Calculated ionisation energy, electron affinity and band gap of films with (101) faces

For each of 12 films with (101) faces, the table gives the ionisation energy, electron affinity and band gap as calculated with PBE in Quantum ESPRESSO.

| crystal | crystal structure | film | ionisation energy (eV) | electron affinity (eV) | band gap (eV) |
|---|---|---|---|---|---|
| Cs2SnI4Br2(101) | I4/mmm | 6.8 Å | 5.723 | 4.894 | 0.8 |
| ZnIn2Se4(101) | I-42m | 15.7 Å | 5.758 | 4.883 | 0.9 |
| TiO2(101) | rutile | 7.5 Å | 6.477 | 4.578 | 1.9 |
| Cu2HgI4(101) | I-42m | 16.7 Å | 5.261 | 4.474 | 0.8 |
| HfSnO4(101) | I4_1/amd | 9.7 Å | 6.377 | 4.425 | 2.0 |
| CaCdF4(101) | P4/mmm | 12.7 Å | 7.995 | 3.876 | 4.1 |
| Bi2TeO2(101) | I4/mmm | 3.8 Å | 4.607 | 3.685 | 0.9 |
| KInTe2(101) | I4/mcm | 11.3 Å | 4.793 | 3.517 | 1.3 |
| Bi2SeO2(101) | I4/mmm | 7.5 Å | 4.745 | 3.037 | 1.7 |
| BaSrH4(101) | P4/mmm | 14.1 Å | 4.045 | 2.745 | 1.3 |
| Li4WO4(101) | I4/m | 5.9 Å | 3.673 | 2.273 | 1.4 |
| La2TeO2(101) | I4/mmm | 7.9 Å | 2.810 | 1.190 | 1.6 |

Where the ionisation energy is higher, the electron affinity is generally larger too. One departure from the tendency involves CaCdF4(101) and Cs2SnI4Br2(101). Although CaCdF4(101) has the higher ionisation energy of the two, at 7.995 eV against 5.723 eV, its electron affinity of 3.876 eV is smaller than the 4.894 eV of Cs2SnI4Br2(101). Of the crystals listed, CaCdF4(101) has the highest ionisation energy (7.995 eV) and La2TeO2(101) the lowest ionisation energy (2.810 eV).